## Longitudinal speed of sound and Young's modulus of crystals of four elements

For 9 crystals of four elements we calculated longitudinal speed of sound and Young's modulus with PBE, using VASP, and collected the results in the table.

| crystal | structure | longitudinal speed of sound (km/s) | Young's modulus (GPa) |
|---|---|---|---|
| Na6SbPS8 | P-4 | 3.839 | 27.45 |
| Ga5SbAs2P2 | R3m | 4.147 | 43.83 |
| ZnAlInSe4 | I-4 | 3.583 | 49.74 |
| Al3GaSb3As | R3m | 4.620 | 76.34 |
| ZnSnAsP | Pmm2 | 4.633 | 85.99 |
| HfGeN2O | Cc | 4.892 | 87.45 |
| NaLi2Rh3O6 | C2/m | 5.656 | 140.86 |
| Ti4Co4SbAs3 | P-43m | 6.187 | 214.33 |
| Sr2HfTiO6 | Fm-3m | 6.901 | 248.97 |

The longitudinal speed of sound and the Young's modulus tend to rise together: a higher longitudinal speed of sound usually comes with a higher Young's modulus. An exception appears with Na6SbPS8 (longitudinal speed of sound 3.839 km/s, Young's modulus 27.45 GPa) and ZnAlInSe4 (longitudinal speed of sound 3.583 km/s, Young's modulus 49.74 GPa): the crystal with the higher longitudinal speed of sound, Na6SbPS8, has the lower Young's modulus. The Young's modulus ranges from 27.45 GPa for Na6SbPS8 up to 248.97 GPa for Sr2HfTiO6.